For 14 crystals of four elements, we calculated the transverse speed of sound and longitudinal speed of sound with PET-OMat-S in UPET 0.3.1, and the results are collected below.

| crystal | structure | transverse speed of sound (km/s) | longitudinal speed of sound (km/s) |
|---|---|---|---|
| Ga5Sb2As2P | R3m | 2.58 | 4.4 |
| CdSnPbS3 | P3m1 | 1.82 | 3.7 |
| CrCuGe2O6 | R3 | 3.73 | 6.8 |
| ZrHf3Si3Ge | Pm | 2.99 | 5.2 |
| Mg3Cu3SeS5 | P3m1 | 1.97 | 4.9 |
| ZrTiNb2B8 | Cmmm | 5.97 | 9.4 |
| NaNbCrS4 | P2/m | 2.62 | 4.6 |
| VZn2BO6 | R3 | 3.22 | 6.4 |
| Hf2TiCN2 | Imm2 | 3.80 | 6.5 |
| TiAlCoW | Pmmm | 2.54 | 5.2 |
| ZrHfTiN3 | P3m1 | 4.01 | 7.0 |
| CrW3Mo2N6 | R3 | 4.19 | 7.1 |
| ScNbRu2Si2 | Pmn2_1 | 3.28 | 6.4 |
| Al8Fe4CoNi3 | Pm-3m | 4.25 | 7.3 |

A higher transverse speed of sound tends to go with a higher longitudinal speed of sound, although not in every case. One exception is Ga5Sb2As2P against Mg3Cu3SeS5: Ga5Sb2As2P has the higher transverse speed of sound (2.58 km/s against 1.97 km/s), yet its longitudinal speed of sound is lower, at 4.4 km/s compared with 4.9 km/s. The mean longitudinal speed of sound is 4.4 km/s for the 3 crystals that contain sulfur and 6.5 km/s for all the others.